In this exercise we look at 10 crystals of space group Fm-3m. Their lattice parameters a were calculated with HSE06, using the unnamed code, and are listed in the table. Unlike the other columns, the mean atomic mass is not calculated but taken from the formula.

```
crystal,a (Å),mean atomic mass (u)
CaSiF6,7.8905,22.8
CaMnF6,8.1093,26.1
MnZnF6,7.6372,29.3
MgMnF6,7.5613,24.2
InPt7,7.9320,185.0
BaMnF6,8.7725,38.3
Nb3Mo,6.4853,93.7
Ba2LiRuO6,8.0377,47.9
Ba2LaTaO6,8.6813,69.1
SrMnF6,8.4250,32.1
```

At the top of the range of lattice parameter a is BaMnF6 with 8.7725 Å. At the bottom is Nb3Mo with 6.4853 Å. In this table, no clear link between the lattice parameter a and the mean atomic mass can be seen. The series MgMnF6 7.5613 Å, CaMnF6 8.1093 Å, SrMnF6 8.4250 Å, BaMnF6 8.7725 Å replaces one element by the next in its group, and each step raises the lattice parameter a.